## Minimum direct gap and Debye temperature of crystals of four elements

In the table below, 12 crystals of four elements are listed together with their minimum direct gap and Debye temperature, which were calculated with PBEsol using VASP 6.6.1. The mean atomic mass in the table is not a result of the calculations but follows from the formula.

```
crystal     structure  mean atomic mass (u)  minimum direct gap (eV)  elastic Debye temperature (K)
Lu2ScAlO6        C2/m                 51.79                      3.8                         453.84
SrZr2PbO6        Cmmm                 57.33                      3.1                         494.42
LaScAl2O6      P4/mmm                 33.38                      2.2                         736.96
Si4GePbN8       F-43m                 36.02                      1.9                         784.86
MgZnGeO4         Imma                 32.33                      1.9                         612.52
SiGeSn2O8         I-4                 38.84                      1.6                         465.97
CsLiNb2O6      P4/mmm                 42.17                      1.5                         611.94
MgZnCd4S6        P3m1                 60.97                      1.3                         243.13
HfGeSn2O8        Pmmm                 51.38                      1.2                         530.04
Al2Ga2Sb3P      P-4m2                 73.71                      0.6                         294.62
MgGeSnS3         P3m1                 51.97                      0.3                         367.25
ZnCdHgTe3        Imm2                126.86                      0.2                         166.46
```

As a rule, the crystals with the higher mean atomic mass are those with the lower Debye temperature. An exception is found in SrZr2PbO6 and Lu2ScAlO6: SrZr2PbO6 has the higher mean atomic mass of the two (57.33 u against 51.79 u), yet its Debye temperature is higher than that of Lu2ScAlO6 (494.42 K against 453.84 K). Similarly, the tendency is not reproduced in the comparison of Si4GePbN8 with MgZnGeO4. Of the two, Si4GePbN8 has the higher mean atomic mass (36.02 u, compared with 32.33 u for MgZnGeO4), while its Debye temperature (784.86 K) is higher than that of MgZnGeO4 (612.52 K).